Table of volume per atom, density and Fermi velocity for crystals of space group P4/mmm that contain nitrogen

For this report I calculated the volume per atom, density and Fermi velocity of 8 crystals of space group P4/mmm that contain nitrogen with SCAN, using VASP 6.6.1, and the results are collected in the table.

| crystal | volume per atom (Å³) | density (g/cm³) | mean Fermi velocity (×10⁵ m/s) |
|---|---|---|---|
| ScBN2 | 9.30 | 3.74 | 4.6 |
| NbRuN2 | 10.45 | 8.82 | 6.2 |
| TiNbCN | 10.41 | 6.65 | 7.4 |
| HfTiN2 | 10.53 | 10.03 | 7.7 |
| Nb2CN | 11.17 | 7.87 | 7.9 |
| HfNbCN | 11.31 | 10.92 | 8.2 |
| TaNbCN | 10.96 | 11.36 | 8.5 |
| ZrHfN2 | 11.68 | 10.58 | 10.7 |

I found the largest volume per atom for ZrHfN2, at 11.68 Å³, while the smallest belongs to ScBN2, at 9.30 Å³. There is a rough trend in the table. The crystals with a larger volume per atom usually also have a higher Fermi velocity. An example that breaks the pattern is NbRuN2 compared with TiNbCN. Its volume per atom (10.45 Å³) is larger than that of TiNbCN (10.41 Å³), and still its Fermi velocity (6.2 ×10⁵ m/s) is lower than the 7.4 ×10⁵ m/s of TiNbCN.